Calculations with SCAN in VASP provide the density and volume per atom of the 15 crystals that contain platinum compiled below.

```
crystal        structure  density (g/cm³)  volume per atom (Å³)
CoPt3Si8            R-3m             8.12                14.800
La2PtO4           I4/mmm             8.57                14.867
YPtSb       half-Heusler             9.66                23.254
Al2Ni5Pt            R-3m             9.81                11.481
NiPtGe2           P2_1/m            11.40                14.527
PdPt2RuGe4            Pm            11.80                15.630
LuPtSb      half-Heusler            12.27                22.187
Pd2Pt2SiGe          Pmmm            12.51                15.575
Ga3Pt2             P-3m1            12.54                15.869
TiAlPt2           P4/mmm            13.50                14.304
NbPt2             I4/mmm            16.75                15.962
NbPt3           P6_3/mmc            18.54                15.186
InPt3         Cu3Au type            18.54                15.674
AgPt3         Cu3Au type            18.97                15.170
PtIr                R-3m            22.68                14.180
```

The volume per atom shows no systematic dependence on the density among these crystals. The density follows from the mean atomic mass in u divided by the volume per atom in Å³, multiplied by 1.6605 to convert to g/cm³. LuPtSb and Pd2Pt2SiGe have nearly the same density (12.27 g/cm³ and 12.51 g/cm³), but their volume per atom differs clearly: 22.187 Å³ against 15.575 Å³. The smallest volume per atom in the table is that of Al2Ni5Pt (11.481 Å³), and the largest volume per atom is that of YPtSb (23.254 Å³).